## Results for point defects in crystals that contain germanium: maximum gap near the Fermi level, maximum shift of a host atom and outward shift of the neighbours

Using GPAW at the PBEsol level, we obtain the maximum gap near the Fermi level, maximum shift of a host atom and outward shift of the neighbours of 14 point defects in crystals that contain germanium, listed in the table.

```
crystal,crystal structure,defect,max. gap near the Fermi level (eV),max. shift of a host atom (Å),mean outward shift of neighbours (Å)
GeTe,–,"Te vacancy, sheet, cell of 35 atoms",0.21,0.848,-0.3
Si7Ge,R3m,"Si vacancy (site 4 of 7), cell of 31 atoms",0.26,0.835,0.2
GeSn2Se6,–,"Sn-on-Se antisite (next to 1 Ge and 2 Sn), sheet, cell of 27 atoms",0.34,0.582,0.3
Ge2N2O,Cmc2_1,"N vacancy, cell of 29 atoms",1.27,0.288,-0.1
Si3Ge3N8,R3,"Si vacancy, cell of 27 atoms",1.96,0.282,0.1
Ge3Sn3N8,Imm2,"N vacancy (site 3 of 4), cell of 27 atoms",0.34,0.249,0.0
HfGeO4,Cmmm,"Ge-on-Hf antisite, −0.8% biaxial strain in the (010) plane, cell of 24 atoms",1.71,0.143,-0.1
GeSeS,I2_12_12_1,"Se-on-S antisite, cell of 36 atoms",1.47,0.068,0.0
ZnGeP2,I-42d,"Zn-on-Ge antisite, cell of 32 atoms",0.94,0.062,0.0
Si8Ge7C,C2,"Si-on-Ge antisite (site 2 of 4), cell of 32 atoms",0.23,0.047,0.0
SiGe2,P3m1,"Ge-on-Si antisite (site 2 of 4), cell of 36 atoms",0.37,0.042,0.0
SiGe5,I-4m2,"Ge-on-Si antisite, cell of 30 atoms",0.28,0.041,0.0
Si5Ge3,R3m,"Si-on-Ge antisite (site 1 of 3), cell of 32 atoms",0.45,0.039,0.0
SiGe,Imm2,"Si-on-Ge antisite (next to 3 Ge and 1 Si), cell of 32 atoms",0.39,0.036,0.0
```

In this table the maximum gap near the Fermi level and the maximum shift of a host atom show no clear relation.